# Crystals of two elements: calculated elastic constant C13 and elastic constant C44

The table below lists the calculated elastic constant C13 and elastic constant C44 of 7 crystals of two elements. All values were obtained with optB86b-vdW in VASP.

```
crystal	C13 (GPa)	C44 (GPa)
CuIr (P4/mmm)	206.6	102.2
NbIr (P4/mmm)	197.1	141.9
HfN (rock salt)	107.2	117.0
ZnO (wurtzite)	103.5	35.0
MgO (wurtzite)	95.7	60.7
WTe2 (P6_3/mmc)	11.8	21.1
WS2 (P6_3/mmc)	10.7	16.8
```

- The elastic constant C44 ranges from 16.8 GPa for WS2 up to 141.9 GPa for NbIr.
- In general, the elastic constant C13 is higher where the elastic constant C44 is higher, although the trend is not strict.
- The trend does not hold for NbIr and CuIr. Although the elastic constant C44 of NbIr, 141.9 GPa, is higher than that of CuIr, 102.2 GPa, its elastic constant C13 is lower, at 197.1 GPa against 206.6 GPa.